# Calculated defect formation energy and maximum shift of a host atom of hydrogen interstitials

Here we collect calculated values of the defect formation energy and maximum shift of a host atom for 7 hydrogen interstitials. Every value comes from PET-MAD-S 1.6 calculations run in UPET 0.3.1.

| crystal | crystal structure | defect | defect formation energy (eV) | max. shift of a host atom (Å) |
|---|---|---|---|---|
| Ba3C | P6_3/mcm | H interstitial, cell of 25 atoms | −0.9 | 0.2 |
| Rh | hcp | H interstitial, cell of 37 atoms | 0.3 | 0.0 |
| Ga2Au | antifluorite | H interstitial, cell of 25 atoms | 1.0 | 0.3 |
| HfSi2 | Cmcm | H interstitial, cell of 31 atoms | 1.0 | 0.1 |
| HfB2 | P6/mmm | H interstitial, +1.6% biaxial strain in the (0001) plane, cell of 25 atoms | 1.3 | 0.0 |
| WB4 | Immm | H interstitial, cell of 41 atoms | 1.6 | 0.1 |
| Zn6SeS5 | Cm | H interstitial, cell of 25 atoms | 2.0 | 0.7 |

For the defect formation energy, the extremes are the H interstitial in Zn6SeS5 (2.0 eV) and the H interstitial in Ba3C (−0.9 eV), the former being the highest and the latter the lowest. Knowing the maximum shift of a host atom of a crystal here tells us little about its defect formation energy. The energies below are for neutral defects, where atoms are exchanged with the pure elements.